# Crystals of space group P-43m that contain tellurium: Poisson's ratio and lattice parameter a

Here are 7 crystals of space group P-43m that contain tellurium with their Poisson's ratio and lattice parameter a. These values come from r2SCAN calculations run in VASP.

| crystal | Poisson's ratio | a (Å) |
|---|---|---|
| Hg3PbTe4 | 0.4554 | 6.766 |
| CdHg3Te4 | 0.3487 | 6.574 |
| MgHg3Te4 | 0.3437 | 6.547 |
| Mg3HgTe4 | 0.3405 | 6.489 |
| Mg4TeSe3 | 0.3390 | 6.068 |
| Mg4Te3Se | 0.3384 | 6.328 |
| MgBe3Te4 | 0.2705 | 5.876 |

The Poisson's ratio ranges from 0.2705 for MgBe3Te4 up to 0.4554 for Hg3PbTe4. Poisson's ratio and lattice parameter a broadly move in the same direction in this set: a higher Poisson's ratio tends to come with a larger lattice parameter a. Compare Mg4TeSe3 with Mg4Te3Se. Although Mg4TeSe3 has the higher Poisson's ratio, 0.3390 against 0.3384, its lattice parameter a of 6.068 Å is smaller than that of Mg4Te3Se, 6.328 Å. Averaged over the 4 crystals that contain mercury, the Poisson's ratio comes to 0.3721, compared with 0.3160 for the remaining ones.